This entry holds the densities of states near the Fermi level of 12 crystals of two elements, as calculated with AM05 in Elk 10.4.9. Before these calculations, all structures were relaxed with PBEsol. The mean atomic masses were worked out from the formulas alone.

```
crystal             DOS within 0.2 eV of the Fermi level (states/eV per atom)  mean atomic mass (u)
Ti2W3 (I4/mmm)                                                            1.2                   129
CdTe (rock salt)                                                          0.4                   120
Ru3Sb (Pmmn)                                                              1.0                   106
MgPd3 (Cu3Au type)                                                        1.0                    86
In2O (Pn-3m)                                                              0.5                    82
IrO2 (rutile)                                                             0.5                    75
AlSb (rock salt)                                                          0.6                    74
NbC (NiAs type)                                                           0.5                    52
Ti2N (rutile)                                                             0.5                    37
SiC (NiAs type)                                                           0.1                    20
LiAl (Fd-3m)                                                              0.2                    17
Be3Al (P-6m2)                                                             0.3                    14
```

Of all entries, Ti2W3 shows the highest density of states near the Fermi level (1.2 states/eV per atom) and SiC the lowest (0.1 states/eV per atom). In most pairs of crystals, the one with the higher mean atomic mass also has the higher density of states near the Fermi level. Compare CdTe and AlSb: mean atomic mass 120 u and 74 u, density of states near the Fermi level 0.4 states/eV per atom and 0.6 states/eV per atom. Here the crystal with the higher mean atomic mass has the lower density of states near the Fermi level, against the trend.